**Calculated band gaps of crystals of space group R-3c**

The table lists the band gaps of 10 crystals of space group R-3c, calculated with revTPSS in VASP 6.6.1. The crystal structures were relaxed beforehand with PBEsol. The column of mean atomic mass comes from the chemical formula alone.

| crystal | band gap (eV) | mean atomic mass (u) |
|---|---|---|
| Al2O3 | 6.191 | 20.4 |
| Ti2O3 | 0.000 | 28.7 |
| Fe2O3 | 0.000 | 31.9 |
| FeCS3 | 0.000 | 32.8 |
| Ga2O3 | 2.807 | 37.5 |
| Rh2O3 | 0.803 | 50.8 |
| LiBiO3 | 0.795 | 52.8 |
| In2O3 | 1.198 | 55.5 |
| Lu2O3 | 3.989 | 79.6 |
| Mn2Te3 | 0.000 | 98.5 |

Along Al2O3 6.191 eV, Ga2O3 2.807 eV, In2O3 1.198 eV, one element moves down its group and the band gap drops each time. Sorting by the band gap gives no recognizable order in the mean atomic mass.